**Calculated band gap and mean nearest-neighbour distance of crystals of space group Pmn2_1**

For 10 crystals of space group Pmn2_1, the band gap and mean nearest-neighbour distance were calculated with PBEsol using VASP. The results are collected in the following table. The mean atomic mass is not a product of the calculations. It is fixed by the chemical formula.

```
crystal     mean atomic mass (u)  band gap (eV)  mean nearest-neighbour distance (Å)
BaSrCa2Sn2                  90.4            0.2                               3.2959
ZnHgSe2                    106.0            0.0                               2.4922
ZrVSi2                      49.6            0.0                               2.4918
Pd2SiGe                     78.4            0.0                               2.4628
ZrCoSi2                     51.6            0.0                               2.4173
ZnAg2SnS4                   66.0            0.3                               2.3747
TaVCN                       64.5            0.0                               2.1262
AlGaO3                      28.9            2.5                               1.7419
BeSiN2                      16.3            3.7                               1.7119
LuHO2                       52.0            4.4                               1.4493
```

On the whole, the mean nearest-neighbour distance is smaller where the band gap is larger, though the tendency is not strict. Comparing BaSrCa2Sn2 with Pd2SiGe gives a counterexample. The band gap is larger for BaSrCa2Sn2 (0.2 eV against 0.0 eV), while the mean nearest-neighbour distance is larger (3.2959 Å against 2.4628 Å).